Crystals that contain cobalt: volume per atom, maximum atomic spin moment and formation energy

We calculated the volume per atom, maximum atomic spin moment and formation energy of 7 crystals that contain cobalt with PBE+U, using VASP. The table collects the results. Unlike the other columns, the mean atomic mass is taken from the formula alone.

<table>
<tr><th>crystal</th><th>structure</th><th>volume per atom (Å³)</th><th>max. spin moment of an atom (μB)</th><th>mean atomic mass (u)</th><th>formation energy (eV/atom)</th></tr>
<tr><td>Eu6Co6P17</td><td>I-43m</td><td>18.65</td><td>6.7</td><td>62</td><td>-0.656</td></tr>
<tr><td>Cs2Zn2Co4O7</td><td>P4_2/mnm</td><td>14.49</td><td>2.6</td><td>50</td><td>-1.384</td></tr>
<tr><td>MgMn4CoO8</td><td>F222</td><td>11.30</td><td>3.9</td><td>31</td><td>-2.098</td></tr>
<tr><td>Na3CoP2O8</td><td>C2/c</td><td>11.63</td><td>3.1</td><td>23</td><td>-2.386</td></tr>
<tr><td>KCo2SnF9</td><td>C2/c</td><td>14.32</td><td>3.2</td><td>34</td><td>-2.445</td></tr>
<tr><td>CsRb2CoF5</td><td>P4/mbm</td><td>21.40</td><td>2.7</td><td>51</td><td>-2.709</td></tr>
<tr><td>Li2MnCoF7</td><td>C2/m</td><td>12.16</td><td>3.9</td><td>24</td><td>-2.741</td></tr>
</table>

The volume per atom ranges from 11.30 Å³ for MgMn4CoO8 up to 21.40 Å³ for CsRb2CoF5. Crystals with a higher mean atomic mass mostly have a larger volume per atom too. Compare Eu6Co6P17 and CsRb2CoF5. The mean atomic mass of Eu6Co6P17 is higher, 62 u against 51 u, but its volume per atom is smaller: 18.65 Å³ against 21.40 Å³. Averaged over the 3 crystals that contain oxygen, the volume per atom is 12.47 Å³. Over the remaining ones it is 16.63 Å³.